# Exercise: band gaps for a set of crystals that contain bismuth

For this exercise, the band gaps of 9 crystals that contain bismuth were calculated with PBE0@PBE, using GPAW, and collected in the table below. We took the crystal structures as previously relaxed with LDA. Unlike the other columns, the mean atomic mass was not calculated but taken from the chemical formula.

| crystal | band gap (eV) | mean atomic mass (u) |
|---|---|---|
| Li2SnBiAsS6 (P3) | 1.693 | 55.35 |
| Lu2GaBiO6 (P-6m2) | 2.842 | 72.46 |
| SrBiClO2 (Cmcm) | 5.385 | 72.81 |
| NbPb2BiO6 (Pmm2) | 3.007 | 81.23 |
| SnPbBi2O6 (R3) | 3.848 | 83.99 |
| TaPb2BiO6 (I4/m) | 2.864 | 90.03 |
| Tl2SnBiAsS6 (P3) | 1.953 | 91.25 |
| PbBiClO2 (Cmcm) | 3.568 | 96.73 |
| Bi2SeO2 (I4/mmm) | 1.917 | 105.79 |

Knowing the band gap of a crystal in this set did not tell us much about its mean atomic mass. Reading down the column, we found the largest band gap for SrBiClO2 (5.385 eV) and the smallest band gap for Li2SnBiAsS6 (1.693 eV).